**Table of band gap on the k-point mesh, maximum atomic spin moment and formation energy for crystals of four elements**

Here are band gap on the k-point mesh, maximum atomic spin moment and formation energy for 18 crystals of four elements. The calculations used PBE+U and were carried out in VASP. A gap below 0.1 eV counts as zero. Mean atomic masses were not calculated by the method. They are taken from the formula.

```
crystal       structure  mean atomic mass (u)  gap on the k-point mesh (eV)  max. spin moment of an atom (μB)  formation energy (eV/atom)
Eu2In2S3O2         C2/m                 73.53                           0.0                               6.7                       -1.90
MnNiAgO4           Imma                 40.79                           0.0                               3.3                       -1.24
VFeRuO6          P4_2nm                 33.76                           0.0                               4.2                       -1.84
MgCoIr3O8        P6_3mc                 60.61                           0.0                               2.7                       -1.45
GdAl2Rh4Ge4       I-42m                 83.03                           0.0                               6.9                       -0.69
Li3Mn5Ag4O12       C2/m                 38.29                           0.8                               3.9                       -1.59
V3NiAg2O8          R-3m                 39.66                           0.9                               1.8                       -1.77
VWO3F2             Cmcm                 45.82                           1.3                               2.7                       -2.51
Rb2Zn2Co4O7    P4_2/mnm                 43.29                           1.4                               2.6                       -1.43
Rb2K4V2O7            Pc                 36.08                           1.4                               0.9                       -2.11
LiCo2C2O7            Cc                 21.74                           1.4                               2.9                       -1.72
V2CdNiO6             P1                 36.90                           1.6                               1.8                       -2.00
K2LiCo3F12         C2/m                 27.22                           1.9                               3.3                       -2.56
Nb2Zn2Co2O9       P-3c1                 38.56                           2.1                               2.7                       -2.22
MgV2Co2O8          C2/m                 28.62                           2.2                               2.7                       -2.18
TiAlFeO5         Cmc2_1                 26.34                           2.2                               4.3                       -2.89
MgGaFeO4           Ccc2                 30.55                           2.3                               4.3                       -2.15
Ba2FeAs2O8         C2/m                 46.80                           3.1                               3.8                       -2.39
```

MgCoIr3O8 and Rb2Zn2Co4O7 share almost the same formation energy: -1.45 eV/atom against -1.43 eV/atom. Their band gap on the k-point mesh differs clearly: 0.0 eV against 1.4 eV. A higher formation energy tends to go with a smaller band gap on the k-point mesh. Rb2Zn2Co4O7 and Eu2In2S3O2 run against this tendency. The formation energy of Rb2Zn2Co4O7 is higher, at -1.43 eV/atom against -1.90 eV/atom. Yet its band gap on the k-point mesh is larger, at 1.4 eV against 0.0 eV. Some crystals in this set exist only on paper. Calculations of this kind cannot tell which ones can be made.